**Calculated band gaps for crystals that contain sodium**

For 7 crystals that contain sodium, the band gaps given here were computed at the AM05 level using Quantum ESPRESSO. All calculations start from structures relaxed with LDA. Of the quantities listed, the mean atomic mass is the one determined by the formula and not by the calculations.

| crystal | structure | mean atomic mass (u) | band gap (eV) |
|---|---|---|---|
| KNaH4N2 | Pm | 11.77 | 2.1 |
| Na3PS4 | P-42_1c | 28.52 | 2.1 |
| NaIO4 | I4_1/a | 35.65 | 1.9 |
| Cs2NaAlF6 | Fm-3m | 42.98 | 7.5 |
| Cs2NaScF6 | Fm-3m | 44.78 | 7.2 |
| Cs2NaFeF6 | Fm-3m | 45.86 | 1.6 |
| Cs2NaBiF6 | Fm-3m | 61.18 | 5.0 |

Among the crystals listed, Cs2NaAlF6 has the largest band gap, at 7.5 eV, while Cs2NaFeF6 has the smallest, at 1.6 eV. Within this table, knowing the mean atomic mass of a crystal gives little indication of its band gap. The 4 crystals that contain fluorine have a mean band gap of 5.3 eV, compared with 2.0 eV for the others.